**Net spin moment per atom, density of states near the Fermi level and work function of films that contain iron**

This table lists net spin moment per atom, density of states near the Fermi level and work function for 17 films that contain iron, all calculated with PBE in GPAW.

```
crystal          crystal structure                     film  net moment per atom (μB)  DOS within 0.2 eV of the Fermi level (states/eV per atom)  work function (eV)
MnFeO2(001)               I4_1/amd                    8.9 Å                       2.1                                                        0.6                 3.3
Fe2CuAuSb2(001)                  –   8 Å, Sb at the surface                       1.0                                                        1.0                 4.1
MnFe2Co2(001)                 C2/m                    9.1 Å                       2.3                                                        1.0                 4.3
TiFeB2(110)                 Pmn2_1                    8.0 Å                       0.2                                                        0.7                 4.4
VFeB2(010)                    Amm2                    7.5 Å                       0.4                                                        0.7                 4.4
Fe2CoNiB2(110)                Fmm2                    7.2 Å                       0.9                                                        0.8                 4.5
FeTe(10-10)              NiAs type                    3.6 Å                       1.2                                                        1.0                 4.5
FePd(110)                   P4/mmm                   15.3 Å                       1.7                                                        0.8                 4.5
FeCo3(110)                  P4/mmm                    5.3 Å                       2.0                                                        1.2                 4.6
Fe2Sb3As(010)                    –  13 Å, As at the surface                       0.3                                                        0.6                 4.6
Mn3Fe3Pt2(111)                   –   9 Å, Mn at the surface                       2.5                                                        1.1                 4.6
Fe3Sb4P2(010)                    –   10 Å, P at the surface                       0.1                                                        0.6                 4.6
Fe3Pd2Pt(110)               P4/mmm                    7.7 Å                       1.7                                                        1.0                 4.7
Fe3Pd(111)              Cu3Au type                    8.6 Å                       2.2                                                        1.2                 4.7
CrFeBP(100)                 Pmn2_1                    3.4 Å                       0.7                                                        0.8                 4.8
TiFeSb4(100)                  I422                    6.6 Å                       0.3                                                        0.9                 4.8
MnFeSe2(11-20)               P-3m1                    3.8 Å                       2.0                                                        1.1                 5.1
```

The largest net spin moment per atom in the table belongs to Mn3Fe3Pt2(111), at 2.5 μB, and the smallest to Fe3Sb4P2(010), at 0.1 μB. Roughly speaking, crystals with a larger net spin moment per atom tend to have a higher density of states near the Fermi level too. One exception is MnFeO2(001) against TiFeSb4(100): MnFeO2(001) has the larger net spin moment per atom (2.1 μB versus 0.3 μB), but its density of states near the Fermi level is lower, 0.6 states/eV per atom versus 0.9 states/eV per atom. Of the crystals listed, 4 contain manganese. Their net spin moment per atom averages 2.2 μB, against 1.0 μB for the remaining ones.